Listed below are 11 crystals that contain copper together with their density and volume per atom. These values were obtained from calculations with HSE06 performed in the unnamed plane-wave code.

| crystal | density (g/cm³) | volume per atom (Å³) |
|---|---|---|
| CuPt2 (I4/mmm) | 17.756 | 14.1 |
| CuAuSn (I4/mmm) | 11.485 | 18.3 |
| Cu3Sn (I4/mmm) | 8.890 | 14.4 |
| SrCu4PbO4 (I-4m2) | 6.801 | 15.0 |
| Ti3Cu (Pm-3n) | 5.580 | 15.4 |
| Sr2ZnCu2S2O2 (I4/mmm) | 5.392 | 15.9 |
| ScCu (CsCl type) | 5.174 | 17.4 |
| Cu2Se (Pn-3m) | 4.745 | 24.0 |
| Al2CuAuS4 (I-4) | 4.650 | 19.8 |
| Ba2CuP2O8 (C2/m) | 4.190 | 16.1 |
| AlGa2Cu3S6 (C2/m) | 3.965 | 19.2 |

Of the crystals in the table, Cu2Se had the largest volume per atom, at 24.0 Å³, and CuPt2 the smallest, at 14.1 Å³. The volume per atom and the density tended to move in opposite directions: where the volume per atom was larger, the density was usually lower.

This did not hold for CuAuSn and Ti3Cu. The volume per atom of CuAuSn, 18.3 Å³, exceeded that of Ti3Cu, 15.4 Å³, but the density of CuAuSn was higher, at 11.485 g/cm³ against 5.580 g/cm³. The higher density of CuAuSn despite its larger volume per atom followed from its heavier atoms: the mean atomic mass was 126.41 u for CuAuSn and 51.79 u for Ti3Cu.